### Band gap and effective hole mass: results for crystals that contain nitrogen

We ran PBE calculations in SIESTA for 10 crystals that contain nitrogen. The table shows the resulting band gap and effective hole mass. Geometries were taken from an earlier relaxation with PBEsol. Mean atomic masses come from the formulas, not from the calculations.

\begin{tabular}{lrrr}
\hline
crystal & band gap (eV) & mean atomic mass (u) & hole mass (mₑ) \\
\hline
YGaIn2N4 (I-4) & 1.1 & 55.54 & 2.422 \\
Y2GaN3 (R3) & 1.7 & 48.26 & 0.794 \\
Y4Sc3InN8 (P2/m) & 0.4 & 44.84 & 0.438 \\
Y2Sc4GaInN8 (Pm) & 0.6 & 40.89 & 0.578 \\
YSc3InN5 (Cm) & 0.7 & 40.86 & 0.524 \\
Sc3AlInN5 (P2/m) & 1.0 & 34.67 & 0.597 \\
Sc9AlIn2N12 (C2/m) & 0.6 & 34.55 & 0.437 \\
Y2Sc6AlGaN10 (P1) & 0.3 & 34.22 & 0.471 \\
Sc2Al2InN5 (R-3m) & 0.9 & 32.87 & 0.622 \\
Sc8AlInN10 (P4/m) & 0.6 & 32.08 & 0.407 \\
\hline
\end{tabular}

The band gap and the effective hole mass mostly go together: a larger band gap usually means a larger effective hole mass. Compare Sc8AlInN10 and Y2Sc6AlGaN10. Sc8AlInN10 has a larger band gap (0.6 eV, against 0.3 eV for Y2Sc6AlGaN10), but a smaller effective hole mass (0.407 mₑ, against 0.471 mₑ). The largest effective hole mass is found for YGaIn2N4 (2.422 mₑ), the smallest effective hole mass for Sc8AlInN10 (0.407 mₑ). Of the crystals, 4 contain gallium. Their mean effective hole mass is 1.066 mₑ, against 0.504 mₑ for the others.